Listed below are the electron affinity and minimum direct gap of 9 films with (0001) faces, as calculated with r2SCAN in VASP.

```
crystal       crystal structure              film  electron affinity (eV)  minimum direct gap (eV)
Te(0001)                 P3_121             6.0 Å                    5.52                      1.0
SiGe(0001)                P-6m2  19.4 Å, H-capped                    3.64                      1.0
GeO2(0001)               P3_221            11.4 Å                    4.47                      4.5
Sn(0001)               P6_3/mmc  15.1 Å, H-capped                    4.42                      0.2
ScInO3(0001)                R-3            14.3 Å                    2.90                      3.5
SiO2(0001)               P3_221             7.3 Å                    4.45                      4.4
BeF2(0001)               P3_121            12.2 Å                    2.24                      7.9
GaAs(0001)                 R-3m             6.7 Å                    3.67                      1.6
Na3Bi(0001)            P6_3/mmc             9.6 Å                    2.36                      0.6
```

If you sort the crystals by electron affinity, the minimum direct gap does not rise or fall in any clear pattern. A similar electron affinity does not guarantee a similar minimum direct gap. GeO2(0001) and Sn(0001) have 4.47 eV and 4.42 eV, but 4.5 eV and 0.2 eV. Of all crystals here, BeF2(0001) comes out with the smallest electron affinity, 2.24 eV. At the other end is Te(0001), with 5.52 eV.